**Table of electron affinity, ionisation energy and band gap: films that contain yttrium**

The electron affinity, ionisation energy and band gap of 6 films that contain yttrium were computed in the unnamed code at the r2SCAN level and are listed here. All calculations use structures previously relaxed with PBEsol.

```
crystal,crystal structure,film,electron affinity (eV),ionisation energy (eV),band gap (eV)
YAlO3(11-20),R-3c,5.3 Å,1.96,6.6,4.7
Y2O3(100),C2/m,11.3 Å,1.30,5.4,4.1
LaLuY2O6(11-20),P3m1,3.7 Å,1.39,4.7,3.3
YScInN3(11-20),P3m1,8.3 Å,2.54,3.6,1.1
Na2CeYSe4(010),C2/m,4.2 Å,3.11,4.0,0.9
Y2Sc2Si3(11-20),P-6m2,4.7 Å,3.36,3.5,0.2
```

In most pairs, the crystal with the larger band gap also has the higher ionisation energy. YScInN3(11-20) and Na2CeYSe4(010) run against this tendency: YScInN3(11-20) has the larger band gap (1.1 eV against 0.9 eV), yet its ionisation energy is lower, 3.6 eV against 4.0 eV.